Volume per atom and band gap for a set of crystals that contain tellurium

The table lists 6 crystals that contain tellurium. For each one it gives the volume per atom and band gap. All values were calculated with PBE+SOC in the unnamed code.

| crystal | structure | volume per atom (Å³) | band gap (eV) |
|---|---|---|---|
| NaAuTe | P4/nmm | 25.77 | 0.0 |
| YbTe | rock salt | 30.74 | 0.0 |
| NaCuTe | P4/nmm | 23.15 | 0.4 |
| CsNaTe | P4/nmm | 45.75 | 1.0 |
| NaLiTe | P4/nmm | 25.34 | 2.0 |
| NaAgTe | P4/nmm | 26.24 | 0.2 |

At the top for volume per atom stands CsNaTe, with 45.75 Å³. At the bottom stands NaCuTe, with 23.15 Å³. The volume per atom and the band gap show no clear link in this table.

The volume per atom moves up and down in the series NaCuTe 23.15 Å³, NaAgTe 26.24 Å³, NaAuTe 25.77 Å³, even though each step only replaces one element with the next one down the same group. NaAuTe and NaLiTe have nearly the same volume per atom, 25.77 Å³ and 25.34 Å³. Their band gap differs clearly, though: 0.0 eV against 2.0 eV.